For 7 crystals of space group I4mm, the table gives the minimum direct gaps as calculated with WC in SIESTA. The structures come from an earlier relaxation with r2SCAN. The formula fixes the mean atomic mass, so no calculation enters it.

| crystal | minimum direct gap (eV) | mean atomic mass (u) |
|---|---|---|
| Sr3HfTiO7 | 2.1 | 50 |
| Ca3HfTiO7 | 2.1 | 38 |
| Ca3HfSnO7 | 3.4 | 44 |
| Sc3AlGaN5 | 0.3 | 30 |
| Ca3ZrHfO7 | 3.5 | 42 |
| Mg4PbSe2S3 | 1.1 | 56 |
| YScInN3 | 0.6 | 48 |

Of all entries, Ca3ZrHfO7 shows the largest minimum direct gap (3.5 eV), while Sc3AlGaN5 shows the smallest minimum direct gap (0.3 eV). Across the table, the mean atomic mass and the minimum direct gap vary without a clear pattern between them. If we take the 4 crystals that contain oxygen, their minimum direct gap averages 2.8 eV. The rest average 0.7 eV.